## Computed mean nearest-neighbour distance, density and formation energy of crystals of space group P1

Calculations with MACE-MPA-0+D3(BJ) in MACE supply the mean nearest-neighbour distance, density and formation energy of 11 crystals of space group P1, and the table collects the results.

```json
[
  {"crystal": "Hf2TiGeO8", "mean nearest-neighbour distance (Å)": 1.89, "density (g/cm³)": 7.814, "formation energy (eV/atom)": -3.15},
  {"crystal": "TaNbO5", "mean nearest-neighbour distance (Å)": 1.95, "density (g/cm³)": 6.386, "formation energy (eV/atom)": -2.80},
  {"crystal": "ZrHfTi2O8", "mean nearest-neighbour distance (Å)": 2.00, "density (g/cm³)": 6.377, "formation energy (eV/atom)": -3.41},
  {"crystal": "YAl2Ga2InN6", "mean nearest-neighbour distance (Å)": 1.95, "density (g/cm³)": 5.315, "formation energy (eV/atom)": -1.00},
  {"crystal": "Na2ZnSnO4", "mean nearest-neighbour distance (Å)": 2.15, "density (g/cm³)": 5.251, "formation energy (eV/atom)": -1.85},
  {"crystal": "Al5GaIn2O12", "mean nearest-neighbour distance (Å)": 1.83, "density (g/cm³)": 4.787, "formation energy (eV/atom)": -2.68},
  {"crystal": "AlIn2Se3", "mean nearest-neighbour distance (Å)": 2.51, "density (g/cm³)": 4.785, "formation energy (eV/atom)": -0.56},
  {"crystal": "Al6GaInAs8", "mean nearest-neighbour distance (Å)": 2.46, "density (g/cm³)": 4.195, "formation energy (eV/atom)": -0.37},
  {"crystal": "P8Se11S", "mean nearest-neighbour distance (Å)": 2.28, "density (g/cm³)": 3.837, "formation energy (eV/atom)": -0.01},
  {"crystal": "Al5InAs3P3", "mean nearest-neighbour distance (Å)": 2.39, "density (g/cm³)": 3.535, "formation energy (eV/atom)": -0.44},
  {"crystal": "Al5InAs2P4", "mean nearest-neighbour distance (Å)": 2.39, "density (g/cm³)": 3.325, "formation energy (eV/atom)": -0.46}
]
```

The table suggests that the formation energy runs against the density, so that a higher density generally goes along with a lower formation energy. YAl2Ga2InN6 and Al5GaIn2O12 run against this tendency. YAl2Ga2InN6 has the higher density (5.315 g/cm³ against 4.787 g/cm³), while its formation energy of -1.00 eV/atom is higher than the -2.68 eV/atom of Al5GaIn2O12. Another case runs against the tendency too. The density of Al6GaInAs8 is higher than that of Al5InAs2P4, 4.195 g/cm³ as against 3.325 g/cm³, but Al6GaInAs8 shows a higher formation energy, -0.37 eV/atom as opposed to -0.46 eV/atom. If we separate out the 3 crystals that contain phosphorus, their mean density is 3.566 g/cm³, while the others average 5.614 g/cm³.